### Mean nearest-neighbour distance and effective hole mass of crystals that contain niobium

Below are 8 crystals that contain niobium. For each, the mean nearest-neighbour distance and effective hole mass are given. The values come from PBE+U calculations in SIESTA.

| crystal | mean nearest-neighbour distance (Å) | hole mass (mₑ) |
|---|---|---|
| Li2NbBiO6 (R-3) | 2.00 | 2.45 |
| NbVO5 (Pmn2_1) | 1.78 | 2.28 |
| TaNb2VO10 (Pm) | 1.84 | 2.18 |
| NbVO5 (Cm) | 1.78 | 2.15 |
| Li2NbVO6 (R-3) | 1.93 | 1.97 |
| Nb2O5 (C2/m) | 1.87 | 1.94 |
| Nb2Pb3O8 (C2) | 2.01 | 1.15 |
| TaNbH2O6 (R3) | 1.56 | 1.04 |

Sorting by effective hole mass gives no clear order in the mean nearest-neighbour distance. Crystals that contain vanadium: 4 entries, mean effective hole mass 2.15 mₑ. All others: mean effective hole mass 1.65 mₑ. The effective hole mass is largest for Li2NbBiO6, 2.45 mₑ, and smallest for TaNbH2O6, 1.04 mₑ.